# Calculated band gap, mean nearest-neighbour distance and density of crystals that contain cadmium

Below are the band gap, mean nearest-neighbour distance and density of 12 crystals that contain cadmium, obtained from PBEsol+U calculations in VASP. The mean atomic mass requires no calculation, since the formula alone fixes it.

\begin{tabular}{lrrrrr}
\hline
crystal & structure & mean atomic mass (u) & band gap (eV) & mean nearest-neighbour distance (Å) & density (g/cm³) \\
\hline
CdCoF4 & Cmmm & 41.2 & 1.96 & 2.06 & 5.13 \\
CdAg & CsCl type & 110.1 & 0.00 & 2.87 & 10.06 \\
Mg2ZnCdTe4 & P3m1 & 92.1 & 1.17 & 2.73 & 4.75 \\
ZnCd2Br4F2 & Pmmm & 72.0 & 1.63 & 2.32 & 4.24 \\
CdTe & zinc blende & 120.0 & 0.64 & 2.81 & 5.81 \\
MnAlCdAgO4 & I-4 & 45.8 & 0.00 & 1.93 & 5.58 \\
MgCd & CsCl type & 68.4 & 0.00 & 2.99 & 5.51 \\
SrZnCdAs2 & P3m1 & 83.1 & 0.21 & 2.72 & 5.86 \\
Mg4CdSe4S & Imm2 & 55.8 & 2.05 & 2.54 & 3.58 \\
Cr2CdSe4 & spinel & 76.0 & 0.29 & 2.56 & 5.61 \\
MgCr4CdSe8 & F-43m & 69.7 & 0.38 & 2.56 & 5.20 \\
CdO & wurtzite & 64.2 & 0.00 & 2.19 & 6.54 \\
\hline
\end{tabular}

Ordered by band gap, the crystals fall roughly into the reverse order of density. The trend does not hold for CdTe relative to MgCd. The band gap is larger for CdTe (0.64 eV) than for MgCd (0.00 eV), while the density is higher for CdTe (5.81 g/cm³) than for MgCd (5.51 g/cm³). The lowest density, 3.58 g/cm³, belongs to Mg4CdSe4S, and the highest, 10.06 g/cm³, to CdAg.